## Calculated defect formation energy, maximum atomic spin moment and outward shift of the neighbours of point defects in crystals that contain zirconium

The calculations used PBEsol in the unnamed code and cover 7 point defects in crystals that contain zirconium. For each, the table gives the defect formation energy, maximum atomic spin moment and outward shift of the neighbours.

| crystal | crystal structure | defect | defect formation energy (eV) | max. spin moment of an atom (μB) | mean outward shift of neighbours (Å) |
|---|---|---|---|---|---|
| Cs4ZrHfI12 | R-3m | I vacancy (next to 1 Zr), cell of 35 atoms | 2.4 | 0.386 | 0.38 |
| NaLaZr2O6 | Imm2 | Na-on-La antisite, cell of 40 atoms | 8.1 | 0.179 | 0.12 |
| ZrHfTiGeO8 | I-4 | Ge vacancy, cell of 59 atoms | 11.5 | 0.607 | 0.20 |
| Sr2ZrTiO6 | I4/m | Zr vacancy, cell of 39 atoms | 15.9 | 0.361 | 0.03 |
| ZrHfTi2O8 | Cm | Ti vacancy (site 1 of 2), cell of 35 atoms | 16.3 | 0.864 | 0.15 |
| ZrHf2TiO8 | Pm | Hf vacancy (site 1 of 2), cell of 23 atoms | 16.4 | 0.701 | 0.16 |
| ZrHfO4 | P-4m2 | Hf vacancy, cell of 23 atoms | 16.6 | 0.625 | 0.06 |

The maximum atomic spin moment is largest for the Ti vacancy in ZrHfTi2O8 and smallest for the Na-on-La antisite in NaLaZr2O6. Crystals with a higher defect formation energy tend to have a larger maximum atomic spin moment as well. A departure from this pattern appears for the Hf vacancy in ZrHfO4 and the Ti vacancy in ZrHfTi2O8. The defect formation energy is higher for the Hf vacancy in ZrHfO4 (16.6 eV) than for the Ti vacancy in ZrHfTi2O8 (16.3 eV), yet the maximum atomic spin moment is smaller for the Hf vacancy in ZrHfO4 (0.625 μB) than for the Ti vacancy in ZrHfTi2O8 (0.864 μB). For the 4 crystals that contain titanium, the mean maximum atomic spin moment is 0.633 μB. The remaining crystals average 0.397 μB. The defects considered are neutral. Defect energies are given for atoms exchanged with the pure elements.